We calculated the mean nearest-neighbour distance and density for 18 crystals of 5 elements using PBE in Quantum ESPRESSO, and the results are gathered in the table. No calculation is behind the mean atomic mass. It is fixed by the composition given in the formula.

```
crystal	mean nearest-neighbour distance (Å)	mean atomic mass (u)	density (g/cm³)
K3CrAgSeO8 (P3m1)	1.9425	34.6	3.4
ZrHfTiSiO8 (Pmm2)	1.8489	39.5	3.7
BaCaTiNbO6 (P4mm)	2.1368	41.4	5.3
KNaCu2Mo2N4 (P-42m)	2.1834	43.7	4.6
MgZnCd2Co2O6 (Cm)	2.0101	44.0	5.4
BaCSNCl (P2_1/m)	2.0158	46.2	3.1
CsKGaAgF6 (F-43m)	2.2311	46.4	4.5
BaSrTiSnO6 (F-43m)	2.1703	48.8	6.0
TiNbAl4CuRu (P-4m2)	2.7287	51.7	5.6
Zr4Ti2NbMoSi8 (Cm)	2.5396	54.6	5.6
Zn3AlGa2Tl3O12 (Cm)	1.9977	55.6	7.3
BaCaYBiO6 (F-43m)	2.2958	57.1	6.0
La4Lu2ScAlO12 (Cm)	2.1257	58.5	6.8
K2Na2Pb2PN3 (Fmm2)	2.5034	61.2	4.2
CsKAgSbCl6 (F-43m)	2.9024	61.4	3.3
Ca8SbAsP2I4 (P-1)	3.0078	67.9	3.6
Mg2ZnCdAgAu (P3m1)	2.7875	88.5	7.8
In2AgAuI2N2 (C2)	2.3357	102.0	6.8
```

At 3.0078 Å, Ca8SbAsP2I4 tops the table in mean nearest-neighbour distance, while ZrHfTiSiO8 sits at the bottom with 1.8489 Å. As a rough rule in this set, the larger the mean nearest-neighbour distance, the higher the mean atomic mass, with some pairs breaking the pattern. The trend does not hold for KNaCu2Mo2N4 compared with Zn3AlGa2Tl3O12. Although KNaCu2Mo2N4 has the larger mean nearest-neighbour distance, 2.1834 Å against 1.9977 Å, its mean atomic mass of 43.7 u is lower than the 55.6 u of Zn3AlGa2Tl3O12. CsKGaAgF6 is another exception. Its mean nearest-neighbour distance is larger than that of La4Lu2ScAlO12 (2.2311 Å against 2.1257 Å), yet its mean atomic mass, at 46.4 u, is lower than the 58.5 u of La4Lu2ScAlO12. BaCaYBiO6 and In2AgAuI2N2 are almost equal in mean nearest-neighbour distance, at 2.2958 Å and 2.3357 Å. In mean atomic mass they are clearly apart, at 57.1 u and 102.0 u.